Distance to the site's neighbours, change in volume per atom and gap between filled and empty levels for a set of point defects in crystals that contain oxygen

We calculated distance to the site's neighbours, change in volume per atom and gap between filled and empty levels for 9 point defects in crystals that contain oxygen. The method was PBEsol, and the program was the unnamed code.

```
crystal     crystal structure                      defect  mean distance to neighbours (Å)  change in volume (%)  gap between filled and empty levels (eV)
ZnGeO3                   Pnma  In-doped, cell of 40 atoms                           2.1111                 3.132                                     0.000
SrTiO3                 I4/mcm   C-doped, cell of 40 atoms                           2.0591                 1.615                                     0.718
Ca3SiO                   Imma                     8.33% S                           2.5559                 2.863                                     0.127
Al2Ga2SnO8               C2/m                    6.25% Cl                           2.4632                 7.115                                     0.000
TaNbO5                   P2/m   V-doped, cell of 28 atoms                           1.9512                -1.950                                     1.476
TiSiO4                     C2                     12.5% N                           1.7738                 1.873                                     0.000
BaTiO3                   Amm2  Ca-doped, cell of 40 atoms                           2.7832                -1.201                                     2.159
Ta2O5                    C2/c  Ir-doped, cell of 28 atoms                           1.9573                -0.975                                     0.000
CaV2O6                   C2/m  Ti-doped, cell of 27 atoms                           1.8900                 1.322                                     0.217
```

The gap between filled and empty levels and the change in volume per atom tend to move in opposite directions. Ca3SiO with 8.33% S and Ir-doped Ta2O5 go against the tendency. The gap between filled and empty levels is larger for Ca3SiO with 8.33% S, at 0.127 eV against 0.000 eV. Its change in volume per atom is still larger, at 2.863 % against -0.975 %.